Below are the minimum optical phonon frequency, band gap and lattice parameter b of 10 crystals of space group Amm2 that contain arsenic. All values were calculated with r2SCAN using the unnamed plane-wave code.

```json
[
  {"crystal": "In4Sb3As", "min. optical phonon at Γ (cm⁻¹)": 33.0, "band gap (eV)": 0.00, "b (Å)": 9.125},
  {"crystal": "Ga4As3P", "min. optical phonon at Γ (cm⁻¹)": 65.4, "band gap (eV)": 1.23, "b (Å)": 7.938},
  {"crystal": "Al3InAs4", "min. optical phonon at Γ (cm⁻¹)": 54.7, "band gap (eV)": 1.58, "b (Å)": 8.180},
  {"crystal": "Al4SbAs3", "min. optical phonon at Γ (cm⁻¹)": 62.0, "band gap (eV)": 1.18, "b (Å)": 8.217},
  {"crystal": "Al4Sb3As", "min. optical phonon at Γ (cm⁻¹)": 55.6, "band gap (eV)": 0.88, "b (Å)": 8.566},
  {"crystal": "Ga4Sb3As", "min. optical phonon at Γ (cm⁻¹)": 46.5, "band gap (eV)": 0.00, "b (Å)": 8.521},
  {"crystal": "Al2In2BiAs3", "min. optical phonon at Γ (cm⁻¹)": 26.4, "band gap (eV)": 0.00, "b (Å)": 8.597},
  {"crystal": "Al2In2AsP3", "min. optical phonon at Γ (cm⁻¹)": 57.7, "band gap (eV)": 1.70, "b (Å)": 8.090},
  {"crystal": "Ga3InAs4", "min. optical phonon at Γ (cm⁻¹)": 49.0, "band gap (eV)": 0.40, "b (Å)": 8.179},
  {"crystal": "Ga3AlAs4", "min. optical phonon at Γ (cm⁻¹)": 63.8, "band gap (eV)": 1.18, "b (Å)": 8.020}
]
```

The highest minimum optical phonon frequency in the table belongs to Ga4As3P (65.4 cm⁻¹), the lowest to Al2In2BiAs3 (26.4 cm⁻¹). In most cases, the crystals whose lattice parameter b is larger have a lower minimum optical phonon frequency. One exception is Al4SbAs3: its lattice parameter b is larger than that of Ga3InAs4 (8.217 Å against 8.179 Å), yet its minimum optical phonon frequency is higher (62.0 cm⁻¹ against 49.0 cm⁻¹). Minimum optical phonon frequency averages 44.2 cm⁻¹ among the 5 crystals that contain indium and 58.7 cm⁻¹ among the others.